We ran LDA calculations in the unnamed code for 6 crystals that contain niobium. The table gives the resulting Fermi velocity, mean nearest-neighbour distance, maximum zone-centre phonon frequency without LO shift and minimum optical phonon frequency for each of them.

```
crystal	mean Fermi velocity (×10⁵ m/s)	mean nearest-neighbour distance (Å)	max. phonon at Γ, no LO shift (cm⁻¹)	min. optical phonon at Γ (cm⁻¹)
Nb2GeC (P3m1)	2.73	2.157	634	36
ZrNbSiN (R3m)	4.23	2.302	553	150
NbS (NiAs type)	5.49	2.486	407	159
NbSe (NiAs type)	5.04	2.602	248	142
Nb2W (P-3m1)	5.39	2.763	226	151
Nb2W (CdI2 type)	5.30	2.766	226	149
```

Nb2W (CdI2 type) has the largest mean nearest-neighbour distance of all entries (2.766 Å), while Nb2GeC has the smallest (2.157 Å). The mean nearest-neighbour distance and the maximum zone-centre phonon frequency without LO shift tend to move in opposite directions: where the mean nearest-neighbour distance is larger, the maximum zone-centre phonon frequency without LO shift is usually lower.